VASP was used with PBE to calculate volume per atom and density. The calculations cover 7 crystals of space group P-3m1 that contain tungsten. The table below gives the results. Unlike the other values, the mean atomic mass requires no calculation. The formula determines it.

\begin{tabular}{lrrr}
\hline
crystal & mean atomic mass (u) & volume per atom (Å³) & density (g/cm³) \\
\hline
KNb2W2 & 118.5 & 28.1 & 7.00 \\
RbW2 & 151.0 & 25.2 & 9.95 \\
W2Cl3 & 94.8 & 22.4 & 7.01 \\
NbWS4 & 67.5 & 19.9 & 5.62 \\
W3Se2 & 141.9 & 17.9 & 13.16 \\
TaW2N4 & 86.4 & 13.1 & 10.96 \\
W2B2O & 81.1 & 10.2 & 13.26 \\
\hline
\end{tabular}

The density ranges from 5.62 g/cm³ for NbWS4 to 13.26 g/cm³ for W2B2O. The data show an inverse tendency. A higher density generally comes with a smaller volume per atom.

Compare RbW2 with NbWS4. The density is 9.95 g/cm³ for RbW2 and 5.62 g/cm³ for NbWS4, so it is higher for RbW2. The volume per atom is 25.2 Å³ for RbW2 and 19.9 Å³ for NbWS4, which is larger for RbW2. RbW2 is the denser of the two crystals. Its volume per atom is larger than that of NbWS4. Its atoms, however, are heavier on average, at 151.0 u compared with 67.5 u. The density is almost equal for W3Se2 (13.16 g/cm³) and W2B2O (13.26 g/cm³). The volume per atom, however, is 17.9 Å³ for the first and 10.2 Å³ for the second.